The values of surface energy, mean nearest-neighbour distance and electron affinity shown here for 13 films with (010) faces come from PBEsol calculations carried out in VASP 6.6.1.

| crystal | crystal structure | film | surface energy (J/m²) | mean nearest-neighbour distance (Å) | electron affinity (eV) |
|---|---|---|---|---|---|
| Cd2Pb3Se5(010) | C2/m | 12.0 Å | 0.23 | 2.794 | 3.8 |
| Sn2Pb3Te3Se2(010) | Imm2 | 9.4 Å | 0.25 | 2.990 | 3.9 |
| BiSb3Te4Se2(010) | Cm | 4.2 Å | 0.26 | 2.698 | 3.6 |
| MgZnCd2S4(010) | Cm | 8.0 Å | 0.42 | 2.364 | 3.9 |
| Li2ScBiS4(010) | C2/m | 3.8 Å | 0.48 | 2.401 | 2.9 |
| AlGa2SbAs2(010) | Imm2 | 8.3 Å | 0.63 | 2.478 | 4.1 |
| V2O5(010) | Pmmn | 5.8 Å | 0.69 | 1.699 | 5.1 |
| Ga6As5P(010) | Cm | 17.9 Å | 0.71 | 2.404 | 4.1 |
| TaNbO5(010) | P2_1/m | 9.6 Å | 0.80 | 1.884 | 4.2 |
| Al2GaAs2P(010) | Imm2 | 17.8 Å | 0.84 | 2.393 | 4.4 |
| Zn2CdO3(010) | Imm2 | 20.0 Å | 0.97 | 1.984 | 5.7 |
| Al2In2AsN3(010) | Cm | 5.3 Å | 1.07 | 1.989 | 4.6 |
| AlGa2N3(010) | Immm | 6.2 Å | 1.19 | 2.053 | 4.2 |

Crystals with a higher surface energy mostly show a larger electron affinity as well, with some exceptions. This does not hold for AlGa2N3(010) and V2O5(010). The surface energy of AlGa2N3(010) is higher (1.19 J/m² against 0.69 J/m²), but its electron affinity of 4.2 eV is smaller than the 5.1 eV of V2O5(010).

Averaged over the 3 entries that contain selenium, the surface energy comes to 0.25 J/m², against 0.78 J/m² for the remaining crystals. The surface energy ranges from 0.23 J/m² for Cd2Pb3Se5(010) up to 1.19 J/m² for AlGa2N3(010).